This table gives density of states near the Fermi level, distance to the site's neighbours and change in volume per atom for 8 point defects in crystals that contain silicon. Calculations done in VASP at the r2SCAN level.

```
crystal     crystal structure                      defect  DOS within 0.4 eV of the Fermi level (states/eV per atom)  mean distance to neighbours (Å)  change in volume (%)
NiPtSi2                  P4mm  Co-doped, cell of 32 atoms                                                        0.2                           2.3494                  -1.9
HfTiSi2Ge2               F222  Ta-doped, cell of 36 atoms                                                        0.3                           2.8004                   0.0
Si4Ge2SnC3               P3m1                    8.33% Ga                                                        0.1                           2.2241                   0.7
NiSi                    P2_13                    6.25% Cu                                                        0.4                           2.4503                   0.9
TiTaSi2                  R-3m                      25% Zr                                                        0.5                           2.6351                   2.0
TiSi                     Cmmm                      25% Ge                                                        0.6                           2.7706                   3.1
Si3Ge7C6                   Cm                     8.33% P                                                        0.1                           2.3826                   4.1
Ti3TaSi4                 Pmmm                    12.5% Sn                                                        0.5                           2.8670                   4.6
```

Most crystals here follow one pattern. The higher the density of states near the Fermi level, the larger the distance to the site's neighbours. A few break it. One case that does not fit: TiTaSi2 with 25% Zr against Ta-doped HfTiSi2Ge2. The density of states near the Fermi level of TiTaSi2 with 25% Zr is higher (0.5 states/eV per atom against 0.3 states/eV per atom). Its distance to the site's neighbours is smaller (2.6351 Å against 2.8004 Å). The distance to the site's neighbours of Ti3TaSi4 with 12.5% Sn is the largest here, 2.8670 Å. That of Si4Ge2SnC3 with 8.33% Ga is the smallest, 2.2241 Å.